Point defects in crystals that contain selenium: calculated maximum gap near the Fermi level, distance to the site's neighbours and change in volume per atom

The table below lists the maximum gap near the Fermi level, distance to the site's neighbours and change in volume per atom of 9 point defects in crystals that contain selenium, as calculated with PBE+D3(BJ) in GPAW 26.7.0.

```json
[
  {"crystal": "Ga4Se3S", "crystal structure": "P3m1", "defect": "8.33% I", "max. gap near the Fermi level (eV)": 0.653, "mean distance to neighbours (Å)": 2.78, "change in volume (%)": 2.177},
  {"crystal": "Mo2TeSe3", "crystal structure": "P3m1", "defect": "Bi-doped, cell of 24 atoms", "max. gap near the Fermi level (eV)": 0.378, "mean distance to neighbours (Å)": 2.84, "change in volume (%)": 1.468},
  {"crystal": "Se", "crystal structure": "P3_121", "defect": "3.7% Br", "max. gap near the Fermi level (eV)": 0.219, "mean distance to neighbours (Å)": 2.71, "change in volume (%)": 0.726},
  {"crystal": "Ga2TeSe", "crystal structure": "Cm", "defect": "Br-doped, cell of 36 atoms", "max. gap near the Fermi level (eV)": 0.796, "mean distance to neighbours (Å)": 2.70, "change in volume (%)": 0.154},
  {"crystal": "La4Se3S3", "crystal structure": "Pmc2_1", "defect": "8.33% Cl", "max. gap near the Fermi level (eV)": 0.535, "mean distance to neighbours (Å)": 3.02, "change in volume (%)": -0.146},
  {"crystal": "In2SeS", "crystal structure": "P6_3mc", "defect": "Cd-doped, cell of 32 atoms", "max. gap near the Fermi level (eV)": 0.405, "mean distance to neighbours (Å)": 2.66, "change in volume (%)": -0.392},
  {"crystal": "GaSe", "crystal structure": "P-6m2", "defect": "Si-doped, +1% biaxial strain in the (0001) plane, cell of 32 atoms", "max. gap near the Fermi level (eV)": 0.370, "mean distance to neighbours (Å)": 2.40, "change in volume (%)": -0.626},
  {"crystal": "Sn2Se3S", "crystal structure": "P3m1", "defect": "N-doped, cell of 24 atoms", "max. gap near the Fermi level (eV)": 0.307, "mean distance to neighbours (Å)": 2.21, "change in volume (%)": -4.316},
  {"crystal": "Ga3Te2Se", "crystal structure": "Cm", "defect": "25% As", "max. gap near the Fermi level (eV)": 0.509, "mean distance to neighbours (Å)": 2.48, "change in volume (%)": -5.620}
]
```

- The data indicate that distance to the site's neighbours and change in volume per atom tend to increase together. A larger distance to the site's neighbours is mostly accompanied by a larger change in volume per atom.
- This does not hold for La4Se3S3 with 8.33% Cl and Ga4Se3S with 8.33% I. The distance to the site's neighbours is 3.02 Å for La4Se3S3 with 8.33% Cl and 2.78 Å for Ga4Se3S with 8.33% I, whereas the change in volume per atom is -0.146 % for La4Se3S3 with 8.33% Cl and 2.177 % for Ga4Se3S with 8.33% I, so that the change in volume per atom of La4Se3S3 with 8.33% Cl is smaller.
- At 2.177 %, the change in volume per atom of Ga4Se3S with 8.33% I is the largest in this set. That of Ga3Te2Se with 25% As, at -5.620 %, is the smallest.